Here we report the outward shift of the neighbours and gap between filled and empty levels for 12 point defects in crystals that contain sulfur, all calculated with LDA using GPAW.

| crystal | crystal structure | defect | mean outward shift of neighbours (Å) | gap between filled and empty levels (eV) |
|---|---|---|---|---|
| ZnS | P6_3mc | Zn vacancy (site 2 of 3), cell of 35 atoms | -0.10 | 0.000 |
| ZrS2 | – | S-on-Zr antisite, sheet, cell of 36 atoms | -0.10 | 1.184 |
| Ge2TeS | Cm | S vacancy, cell of 35 atoms | -0.09 | 0.000 |
| MoS2 | – | S vacancy, sheet, cell of 35 atoms | -0.01 | 1.037 |
| W2MoS6 | – | Mo-on-W antisite (site 1 of 2), sheet, cell of 27 atoms | 0.00 | 1.861 |
| Li2S | antifluorite | S vacancy, cell of 47 atoms | 0.00 | 1.141 |
| ZrSiS | P4/nmm | S vacancy, cell of 23 atoms | 0.02 | 0.000 |
| WS2 | – | W-on-S antisite, sheet, cell of 36 atoms | 0.02 | 0.102 |
| AlGa2InS6 | R3 | In-on-Ga antisite (site 1 of 2), cell of 30 atoms | 0.10 | 1.051 |
| Al2GaInS6 | R3 | In-on-Al antisite (site 1 of 2), cell of 30 atoms | 0.13 | 1.590 |
| BeGaAgS3 | P-1 | Ga vacancy, cell of 35 atoms | 0.15 | 0.000 |
| Ga2CS | R3m | Ga vacancy (3-fold site), cell of 27 atoms | 0.25 | 0.000 |

The mean outward shift of the neighbours is 0.16 Å among the 4 crystals that contain gallium and -0.03 Å among the others. The outward shift of the neighbours and the gap between filled and empty levels show no clear relation in this table.